# Crystals with the zinc-blende structure that contain nitrogen: calculated band gaps

The values of band gaps below were calculated, not measured. They cover 8 crystals with the zinc-blende structure that contain nitrogen and were obtained with PBEsol in FLEUR. The geometries used here were relaxed with PBE first. The mean atomic mass column is derived from the formula alone.

```
crystal  band gap (eV)  mean atomic mass (u)
NbN              0.000                    53
GaN              1.502                    42
VN               0.000                    32
HfN              0.000                    96
InN              0.000                    64
ScN              2.354                    29
BN               4.275                    12
AlN              3.179                    20
```

In the series BN 4.275 eV, AlN 3.179 eV, GaN 1.502 eV, InN 0.000 eV, one element moves down a group. The band gap falls at each step. As a tendency, a higher mean atomic mass goes with a smaller band gap. GaN and VN go against the tendency. The mean atomic mass is higher for GaN, at 42 u against 32 u. Its band gap is still larger, at 1.502 eV against 0.000 eV.